Crystals of three elements: computed Poisson's ratio and density

For 12 crystals of three elements, the Poisson's ratio and density were calculated with r2SCAN using the unnamed plane-wave code, and the results are collected in the following table.

| crystal | structure | Poisson's ratio | density (g/cm³) |
|---|---|---|---|
| BaClF | P4/nmm | 0.306 | 4.5 |
| Ta2NbN3 | R32 | 0.212 | 12.7 |
| Si9GeSn2 | P31m | 0.218 | 3.5 |
| Cu3AsS4 | I-42m | 0.311 | 4.5 |
| SrCa2F6 | P-3m1 | 0.296 | 3.6 |
| V2FeW | Heusler | 0.291 | 10.9 |
| ZnBe3Se4 | P-43m | 0.242 | 4.6 |
| Si7Ge4Pb | Cm | 0.217 | 4.3 |
| MgNi5Te6 | P-31m | 0.371 | 7.7 |
| LiNbO3 | R-3 | 0.304 | 4.4 |
| Th2GaH4 | I4/mcm | 0.234 | 9.6 |
| SiGe3Sn2 | Imm2 | 0.215 | 5.1 |

The Poisson's ratio spans from 0.212 for Ta2NbN3 up to 0.371 for MgNi5Te6. Here, density and Poisson's ratio vary without any clear connection between them.